# A comparison of volume per atom, maximum zone-centre phonon frequency without LO shift and minimum optical phonon frequency for crystals that contain niobium

For this report, the volume per atom, maximum zone-centre phonon frequency without LO shift and minimum optical phonon frequency of 9 crystals that contain niobium were calculated with rVV10 using VASP, and the results are collected in the following table. It should be said that the mean atomic mass does not come from the calculations but simply from the formula of each crystal.

| crystal | volume per atom (Å³) | max. phonon at Γ, no LO shift (cm⁻¹) | mean atomic mass (u) | min. optical phonon at Γ (cm⁻¹) |
|---|---|---|---|---|
| NbWSe4 (P-6m2) | 22.227 | 294 | 98.8 | 20.3 |
| NbWTe4 (P-6m2) | 27.504 | 242 | 131.2 | 20.7 |
| NbWS4 (P-6m2) | 19.282 | 398 | 67.5 | 22.4 |
| NbTe2 (R3m) | 28.090 | 223 | 116.0 | 91.7 |
| NbRu3 (Cu3Au type) | 15.145 | 203 | 99.0 | 136.9 |
| NbN (NiAs type) | 11.012 | 627 | 53.5 | 164.8 |
| NbRuSb (half-Heusler) | 20.404 | 217 | 105.2 | 174.6 |
| NbCoSb (half-Heusler) | 18.319 | 215 | 91.2 | 181.2 |
| NbFeSb (half-Heusler) | 18.156 | 253 | 90.2 | 196.1 |

Crystals with a higher mean atomic mass tend to have a larger volume per atom as well, although this is a general tendency and not a strict rule. NbRu3 does not follow this trend, however: its mean atomic mass is higher than that of NbWS4 (99.0 u against 67.5 u), yet its volume per atom, 15.145 Å³, is smaller than the 19.282 Å³ of NbWS4.

Moving down the group in NbWS4 19.282 Å³, NbWSe4 22.227 Å³, NbWTe4 27.504 Å³, where only one element is varied, the volume per atom becomes larger with each step. At 28.090 Å³, the volume per atom of NbTe2 is the largest in the table, whereas NbN has the smallest volume per atom, with 11.012 Å³.